### Point defects in crystals that contain silicon compared by gap between filled and empty levels and maximum atomic spin moment

We take 12 point defects in crystals that contain silicon and compare their gap between filled and empty levels and maximum atomic spin moment, calculated with r2SCAN using the unnamed code. The atoms sit where a prior PBEsol relaxation put them.

| crystal | crystal structure | defect | gap between filled and empty levels (eV) | max. spin moment of an atom (μB) |
|---|---|---|---|---|
| HfSiO4 | P2_1 | Fe-doped, cell of 24 atoms | 1.51 | 2.9 |
| LuYSi2O7 | C2 | Si vacancy, cell of 32 atoms | 1.25 | 0.9 |
| SiCO4 | P2 | Si vacancy (site 2 of 2), cell of 35 atoms | 1.18 | 0.6 |
| TiSiO4 | P2 | Cl-doped, cell of 36 atoms | 0.59 | 0.3 |
| SiGe5N8 | Pm | Ge vacancy (site 1 of 5), cell of 27 atoms | 0.25 | 0.7 |
| SiGe3O8 | C2 | Al-doped, cell of 48 atoms | 0.21 | 0.2 |
| SiGeN2O | P2_1 | B-doped, cell of 30 atoms | 0.18 | 0.3 |
| TiNi4SiO8 | F-43m | Sb-doped, cell of 28 atoms | 0.03 | 1.6 |
| Ti2Pt2SiGe | P-4m2 | Pt-on-Ge antisite, −0.75% biaxial strain in the (001) plane, cell of 48 atoms | 0.00 | 0.2 |
| Si2GeO6 | C2 | Ga-doped, cell of 36 atoms | 0.00 | 0.1 |
| SiO2 | C222_1 | Ga-doped, cell of 36 atoms | 0.00 | 0.2 |
| SnSiO4 | P2 | Sn vacancy (site 1 of 2), cell of 35 atoms | 0.00 | 0.3 |

The mean gap between filled and empty levels is 0.13 eV for the 5 crystals that contain germanium and 0.65 eV for all the others. A larger gap between filled and empty levels usually comes with a larger maximum atomic spin moment here, with some exceptions. Compare Cl-doped TiSiO4 and Sb-doped TiNi4SiO8. The gap between filled and empty levels of Cl-doped TiSiO4 is larger (0.59 eV against 0.03 eV), but its maximum atomic spin moment is smaller (0.3 μB against 1.6 μB). Al-doped SiGe3O8 and the Sn vacancy in SnSiO4 break the trend too: Al-doped SiGe3O8 has the larger gap between filled and empty levels, 0.21 eV against 0.00 eV, yet its maximum atomic spin moment is smaller, 0.2 μB against 0.3 μB.